### Calculated density of states near the Fermi level and mean nearest-neighbour distance for films that contain niobium

For 13 films that contain niobium we calculated the density of states near the Fermi level and mean nearest-neighbour distance with LDA in VASP 6.6.1, and the table collects the results.

```
crystal         crystal structure    film  DOS within 0.2 eV of the Fermi level (states/eV per atom)  mean nearest-neighbour distance (Å)
NbW2CN2(11-20)              P-6m2   4.3 Å                                                      0.730                               2.0657
NbAlRu2(110)              Heusler   6.4 Å                                                      0.775                               2.5725
NbWO4(100)                   Cmmm  10.4 Å                                                      0.483                               1.9491
Ta2NbAl9(100)                C2/m   4.2 Å                                                      1.139                               2.6665
TaNb2CN2(010)                Immm   6.6 Å                                                      0.609                               2.1095
NbAlN2(11-20)                R-3m   5.7 Å                                                      0.460                               1.9683
NbC(001)                rock salt  17.7 Å                                                      0.378                               2.1761
Nb2AsP(010)                  Imm2  10.1 Å                                                      0.542                               2.4992
NbWMo(010)                   Fmm2   4.5 Å                                                      1.039                               2.5810
HfNbN2(11-20)               P-3m1   7.5 Å                                                      0.692                               2.1040
TiNb2Al9(100)                C2/m   6.8 Å                                                      0.648                               2.6361
TaNbAsP(100)                 Imm2   6.7 Å                                                      0.655                               2.4620
TiTaNbMo3(010)               Cmm2   6.8 Å                                                      1.188                               2.6747
```

In general, a higher density of states near the Fermi level comes with a larger mean nearest-neighbour distance in this table, with some exceptions. One pair that breaks the pattern is NbW2CN2(11-20) and Nb2AsP(010). The density of states near the Fermi level of NbW2CN2(11-20) is 0.730 states/eV per atom and that of Nb2AsP(010) is 0.542 states/eV per atom, yet the mean nearest-neighbour distance of NbW2CN2(11-20), 2.0657 Å, is smaller than the 2.4992 Å of Nb2AsP(010). A quick split helps here: the 4 crystals that contain tantalum come to 0.898 states/eV per atom in mean density of states near the Fermi level, the others to 0.639 states/eV per atom. The density of states near the Fermi level is highest for TiTaNbMo3(010) (1.188 states/eV per atom) and lowest for NbC(001) (0.378 states/eV per atom).